**Computed mean nearest-neighbour distance and formation energy for selected crystals that contain bismuth**

Using Quantum ESPRESSO with PBEsol, the mean nearest-neighbour distance and formation energy were calculated for each of 11 crystals that contain bismuth, and the table records the results.

| crystal | structure | mean nearest-neighbour distance (Å) | formation energy (eV/atom) |
|---|---|---|---|
| RbBi2 | cubic Laves | 3.565 | -0.310 |
| Na6BiSb | P-6m2 | 3.120 | -0.404 |
| BiSb | R3m | 3.008 | -0.012 |
| BiP | WC type | 2.910 | 0.240 |
| Al2GaBi3 | P3m1 | 2.746 | 0.091 |
| BiS2 | C2/m | 2.462 | -0.327 |
| Bi2O3 | P2_1/c | 2.181 | -1.226 |
| ScGa2BiO6 | R3 | 1.999 | -2.117 |
| LaScTiBiO6 | Pm | 1.995 | -2.850 |
| YAlGaBiO6 | R3 | 1.994 | -2.458 |
| Al2Ga5BiO12 | R3 | 1.934 | -2.054 |

In this set, the formation energy ranged from -2.850 eV/atom for LaScTiBiO6 to 0.240 eV/atom for BiP. On the whole, the mean nearest-neighbour distance was larger where the formation energy was higher. This did not hold for BiP and RbBi2. Although the formation energy was higher for BiP (0.240 eV/atom) than for RbBi2 (-0.310 eV/atom), the mean nearest-neighbour distance of BiP (2.910 Å) was smaller than that of RbBi2 (3.565 Å). Another departure appeared when Al2GaBi3 was compared with Na6BiSb. Although Al2GaBi3 had a higher formation energy (0.091 eV/atom versus -0.404 eV/atom), the mean nearest-neighbour distance we obtained for it, 2.746 Å, was smaller than that of Na6BiSb, which was 3.120 Å. We split the table into the 5 crystals that contain oxygen and the others. The mean formation energy was -2.141 eV/atom for the first group and -0.120 eV/atom for the second.